This table summarizes mean nearest-neighbour distance and density of states at the Fermi level of 9 sheets that contain selenium, as computed at the PBE+D3(BJ) level with GPAW 26.7.0.

| crystal | form | mean nearest-neighbour distance (Å) | DOS at the Fermi level (states/eV per atom) |
|---|---|---|---|
| GaSbTeSe2 | 3 layers | 2.758 | 0.1 |
| Ta2PdSe6 | 2 layers | 2.533 | 0.2 |
| TiSeS | 4 layers | 2.452 | 0.2 |
| PtSe2 | 4 layers | 2.522 | 0.2 |
| HfTeSe | 5 layers | 2.736 | 0.2 |
| TiSnSe4 | 4 layers | 2.593 | 0.3 |
| NbSnSeS3 | single layer | 2.493 | 0.4 |
| TaMoSe4 | single layer | 2.559 | 0.6 |
| TaSe2 | 3 layers | 2.594 | 0.9 |

Across the set, density of states at the Fermi level spans 0.1 states/eV per atom (GaSbTeSe2) to 0.9 states/eV per atom (TaSe2). We see no systematic dependence of density of states at the Fermi level on mean nearest-neighbour distance here. With a mean nearest-neighbour distance of 2.593 Å, TiSnSe4 is close to TaSe2 (2.594 Å). Their densities of states at the Fermi level, however, are 0.3 states/eV per atom and 0.9 states/eV per atom.